Calculated minimum direct gap and effective hole mass for crystals of three elements

This table collects 9 crystals of three elements. Their minimum direct gap and effective hole mass were calculated with CP2K at the PBE+D3(BJ) level. Structure relaxation was done in an earlier step, using PBEsol. Mean atomic masses are taken from the formulas and are not part of the calculated output.

\begin{tabular}{lrrrr}
\hline
crystal & structure & minimum direct gap (eV) & mean atomic mass (u) & hole mass (mₑ) \\
\hline
MgCO3 & R-3c & 5.611 & 17 & 3.33 \\
Li2Sn2O5 & Ccc2 & 2.123 & 37 & 3.28 \\
B2SbP & R3m & 1.559 & 44 & 0.26 \\
Ga5InN6 & Cm & 1.281 & 46 & 0.39 \\
LuGaO3 & C2/m & 2.875 & 59 & 1.22 \\
TlCu7O4 & C2/m & 0.489 & 59 & 0.36 \\
ZnCd5S6 & R3 & 1.301 & 68 & 0.36 \\
ZnCd7Se8 & P3m1 & 0.651 & 93 & 0.20 \\
ZnCd7Te8 & P3m1 & 0.713 & 117 & 0.18 \\
\hline
\end{tabular}

At the upper end of the effective hole mass range is MgCO3, with 3.33 mₑ. At the lower end is ZnCd7Te8, with 0.18 mₑ. The mean atomic mass mostly runs against the effective hole mass: when the effective hole mass is larger, the mean atomic mass is usually lower.

The trend does not hold for LuGaO3 and B2SbP. LuGaO3 has a larger effective hole mass than B2SbP (1.22 mₑ and 0.26 mₑ). Its mean atomic mass of 59 u is still higher than the 44 u of B2SbP. Averaged over the 4 crystals that contain oxygen, the effective hole mass is 2.05 mₑ. For the remaining crystals it is 0.28 mₑ.